Densities of states near the Fermi level for a set of crystals that contain gold

For 7 crystals that contain gold, the table shows the densities of states near the Fermi level. These were obtained from RPBE calculations in Quantum ESPRESSO 7.5. The structures used here come from an earlier relaxation with PBE. Unlike the other columns, the mean atomic mass comes from the formula alone.

| crystal | DOS within 0.2 eV of the Fermi level (states/eV per atom) | mean atomic mass (u) |
|---|---|---|
| CrAuSe2 (P-3m1) | 0.246 | 101.7 |
| AuSn2Pb2 (Aea2) | 0.492 | 169.8 |
| CrAuTe2 (P-3m1) | 0.355 | 126.0 |
| LaAl3Au (I4mm) | 0.263 | 83.4 |
| Ga2AuPb2 (Aea2) | 0.476 | 150.2 |
| Zn2AgAuPd2 (P-6m2) | 0.279 | 108.1 |
| Li2Zn2AgAu (P-6m2) | 0.326 | 74.9 |

Of all crystals in the table, AuSn2Pb2 has the highest density of states near the Fermi level, at 0.492 states/eV per atom. The lowest density of states near the Fermi level belongs to CrAuSe2, at 0.246 states/eV per atom. In most cases, a higher mean atomic mass goes with a higher density of states near the Fermi level. CrAuSe2 does not fit the pattern when set beside Li2Zn2AgAu. Its mean atomic mass is higher (101.7 u against 74.9 u). Its density of states near the Fermi level is lower (0.246 states/eV per atom against 0.326 states/eV per atom).